Calculation of net spin moment per atom and density of states near the Fermi level for films with (110) faces

The net spin moment per atom and density of states near the Fermi level of 8 films with (110) faces have been calculated with LDA, using Quantum ESPRESSO. The results are collected in the following table. Prior to these calculations, all structures were relaxed with PBE.

\begin{tabular}{lrrrr}
\hline
crystal & crystal structure & film & net moment per atom (μB) & DOS within 0.2 eV of the Fermi level (states/eV per atom) \\
\hline
VCrBC(110) & – & 8 Å, Cr at the surface & 0.0 & 0.705 \\
NiPt(110) & P4/mmm & 9.6 Å & 0.6 & 1.700 \\
AlFe(110) & CsCl type & 10.2 Å & 0.6 & 1.054 \\
MnFeNi4Si2(110) & – & 8 Å, Fe at the surface & 0.9 & 0.908 \\
MnNi2Si(110) & – & 8 Å, Mn at the surface & 1.0 & 0.614 \\
FeNi2(110) & I4/mmm & 8.9 Å & 1.3 & 1.025 \\
Fe2CoAu(110) & Pmmm & 8.7 Å & 1.8 & 1.062 \\
MnO(110) & rock salt & 9.4 Å & 2.3 & 0.656 \\
\hline
\end{tabular}

The largest net spin moment per atom in the table is found for MnO(110) (2.3 μB), the smallest for VCrBC(110) (0.0 μB). No consistent trend of the density of states near the Fermi level with the net spin moment per atom could be identified in the table.